## The volume per atom and band gap of crystals that contain tin

Listed below are 8 crystals that contain tin with their volume per atom and band gap, each worked out in VASP with TPSS.

```
crystal      structure  volume per atom (Å³)  band gap (eV)
SnPbTe2         P4/mmm                 33.81           0.16
SnPb3Se4         Pm-3m                 29.22           0.00
SiSn            P6_3mc                 27.52           0.41
Ge3Sn            P-4m2                 26.66           0.00
Si7Sn            P-43m                 21.90           0.23
Zr10AlIn6Sn      P-31m                 21.87           0.00
YMn6Sn6         P6/mmm                 17.32           0.00
Sn3N4            Fd-3m                 13.47           0.36
```

Sorting by band gap leaves the volume per atom scattered without a clear pattern.